**Calculated elastic constant C11 and elastic constant C12 of crystals that contain gold**

For 7 crystals that contain gold, the elastic constant C11 and elastic constant C12 were calculated with rVV10 using the unnamed plane-wave code, and the results are given in the table.

<table>
<tr><th>crystal</th><th>C11 (GPa)</th><th>C12 (GPa)</th></tr>
<tr><td>Au5HCl4 (I4/mmm)</td><td>21.2</td><td>22.1</td></tr>
<tr><td>Au2ReCl6 (R-3)</td><td>30.6</td><td>30.8</td></tr>
<tr><td>LiAu (CsCl type)</td><td>57.8</td><td>54.5</td></tr>
<tr><td>MgAu (CsCl type)</td><td>101.5</td><td>70.7</td></tr>
<tr><td>CdAu (CsCl type)</td><td>90.5</td><td>90.3</td></tr>
<tr><td>MnAu (CsCl type)</td><td>127.2</td><td>103.7</td></tr>
<tr><td>ZnAu (CsCl type)</td><td>115.6</td><td>108.2</td></tr>
</table>

The elastic constant C12 is highest for ZnAu (108.2 GPa) and lowest for Au5HCl4 (22.1 GPa). A broad positive relation between elastic constant C12 and elastic constant C11 is seen: the crystals with a higher elastic constant C12 mostly show a higher elastic constant C11. One deviation is seen for CdAu compared with MgAu: the elastic constant C12 is higher for CdAu (90.3 GPa) than for MgAu (70.7 GPa), whereas the elastic constant C11 of CdAu (90.5 GPa) is lower than that of MgAu (101.5 GPa).